### Results for crystals of space group I4/mmm: elastic constant C12, longitudinal speed of sound, minimum optical phonon frequency and elastic constant C33

The elastic constant C12, longitudinal speed of sound, minimum optical phonon frequency and elastic constant C33 of 17 crystals of space group I4/mmm were computed at the EAM level with LAMMPS. The table below gives the results.

| crystal | C12 (GPa) | longitudinal speed of sound (km/s) | min. optical phonon at Γ (cm⁻¹) | C33 (GPa) |
|---|---|---|---|---|
| CoCu8 | 63 | 4.8 | 138.09 | 169.1 |
| Cu4Ag5 | 70 | 4.1 | 70.21 | 144.3 |
| AlCu8 | 71 | 5.1 | 135.90 | 175.3 |
| CoNi8 | 74 | 5.7 | 175.97 | 241.8 |
| Al4Pt | 76 | 5.0 | 83.61 | 119.3 |
| Ag5Au4 | 78 | 3.4 | 70.88 | 150.0 |
| Ni2Pd | 84 | 4.7 | 133.11 | 180.5 |
| TaPd8 | 108 | 4.1 | 99.06 | 195.6 |
| Cu2AgPt | 111 | 3.9 | 109.21 | 151.9 |
| FeNi2Pd | 133 | 4.7 | 147.20 | 174.7 |
| Fe2CoNi | 136 | 4.9 | 182.29 | 167.9 |
| Co2NiAg | 139 | 4.7 | 138.67 | 182.1 |
| Ta8Pd | 157 | 4.1 | 63.63 | 239.7 |
| CuPd3 | 161 | 4.7 | 137.43 | 216.3 |
| Fe3Pd4Pt | 163 | 4.7 | 103.42 | 218.8 |
| TaW2 | 193 | 4.8 | 145.03 | 400.8 |
| Pd3Pt5 | 210 | 4.5 | 72.42 | 335.7 |

Where the longitudinal speed of sound was higher, the minimum optical phonon frequency was usually higher too. An exception appeared between Al4Pt and FeNi2Pd. The longitudinal speed of sound was 5.0 km/s for Al4Pt and 4.7 km/s for FeNi2Pd, but the minimum optical phonon frequency was 83.61 cm⁻¹ and 147.20 cm⁻¹, so the minimum optical phonon frequency of Al4Pt was lower.